Calculated band gaps for crystals of space group C2/m

For 7 crystals of space group C2/m the calculated band gaps are given below. The calculations used PBE+D3 and were run in GPAW 26.7.0. Before these calculations, all structures were relaxed with PBEsol. The mean atomic masses were worked out from the formulas alone.

```
crystal,mean atomic mass (u),band gap (eV)
LiInSe,67,0.000
GaPb,138,0.000
Cd2Au3,163,0.000
CdSiO3,38,0.530
GeSn3O8,46,1.019
Zn2As2O7,36,2.004
Al2O3,20,4.679
```

- There is a tendency for the mean atomic mass to go down as the band gap goes up, with some exceptions.
- For GeSn3O8 and CdSiO3 the order is different: GeSn3O8 has the larger band gap (1.019 eV versus 0.530 eV), while its mean atomic mass (46 u) is higher than that of CdSiO3 (38 u).
- For the 4 entries that contain oxygen, the mean band gap is 2.058 eV. The remaining entries give 0.000 eV.